Table of density of states near the Fermi level and distance to the site's neighbours: point defects in crystals that contain silicon

The table lists the density of states near the Fermi level and distance to the site's neighbours of 10 point defects in crystals that contain silicon, calculated with PBE in VASP.

```
crystal   crystal structure                      defect  DOS within 0.4 eV of the Fermi level (states/eV per atom)  mean distance to neighbours (Å)
Ti3NiSi4                 Pm                    12.5% As                                                      0.583                            2.609
CoNiSi4              P4/mmm  Ru-doped, cell of 24 atoms                                                      0.238                            2.410
Ni2SiGe              Pmc2_1                      25% Co                                                      0.492                            2.561
Si2GeC                 P3m1   S-doped, cell of 36 atoms                                                      0.195                            2.501
SiGe2Sn                 R3m                       25% B                                                      0.150                            2.220
HfSi2                  Fddd  Ta-doped, cell of 36 atoms                                                      0.302                            2.938
Ni3IrSi4                 Pm                      25% Al                                                      0.293                            2.518
Si2Sn                    Cm                     12.5% P                                                      0.167                            2.425
TiSiN2                 R-3m  Mo-doped, cell of 28 atoms                                                      0.256                            2.247
WSiC2                P6_3mc                      25% Bi                                                      0.341                            2.528
```

The density of states near the Fermi level and the distance to the site's neighbours mostly rise together across the table. Compare Ni2SiGe with 25% Co with Ta-doped HfSi2: the density of states near the Fermi level is 0.492 states/eV per atom against 0.302 states/eV per atom, while the distance to the site's neighbours is 2.561 Å against 2.938 Å, so Ni2SiGe with 25% Co has the smaller distance to the site's neighbours despite the higher density of states near the Fermi level. Likewise, the density of states near the Fermi level of Mo-doped TiSiN2 is higher than that of S-doped Si2GeC, 0.256 states/eV per atom against 0.195 states/eV per atom, yet the distance to the site's neighbours of Mo-doped TiSiN2 is smaller, 2.247 Å against 2.501 Å. Of all entries, Ta-doped HfSi2 reaches the largest distance to the site's neighbours (2.938 Å) and SiGe2Sn with 25% B the smallest (2.220 Å).